**A comparison of gap between filled and empty levels and maximum atomic spin moment among point defects in crystals that contain silicon**

The gap between filled and empty levels and maximum atomic spin moment shown below for 7 point defects in crystals that contain silicon were calculated with HSE06, with every run done in VASP.

```
crystal   crystal structure                                      defect  gap between filled and empty levels (eV)  max. spin moment of an atom (μB)
Si5SnN8                  Pm   N vacancy (site 4 of 8), cell of 27 atoms                                       0.7                               0.2
Si3Sn3N8                 C2   N vacancy (site 1 of 4), cell of 27 atoms                                       0.8                               0.1
Si5GeN8                 I-4  N vacancy (next to 3 Si), cell of 27 atoms                                       1.1                               0.2
SiC             zinc blende                                     12.5% V                                       1.2                               1.0
Si3N4                  P31c                  Ag-doped, cell of 56 atoms                                       1.3                               0.3
SiO2                  I-42d                                      25% Bi                                       1.9                               0.3
Ni2SiO4              spinel                  Fe-doped, cell of 28 atoms                                       3.0                               3.7
```

- The maximum atomic spin moment ranges from 0.1 μB for the N vacancy in Si3Sn3N8 to 3.7 μB for Fe-doped Ni2SiO4.
- Sorting the table by gap between filled and empty levels shows the maximum atomic spin moment mostly increasing along with it.
- The rule does not hold for every pair. Although SiO2 with 25% Bi has the larger gap between filled and empty levels (1.9 eV, compared with 1.2 eV for SiC with 12.5% V), its maximum atomic spin moment of 0.3 μB is smaller than the 1.0 μB of SiC with 12.5% V.
- Among the crystals that contain nitrogen, 4 in number, the mean maximum atomic spin moment is 0.2 μB, against 1.7 μB among the others.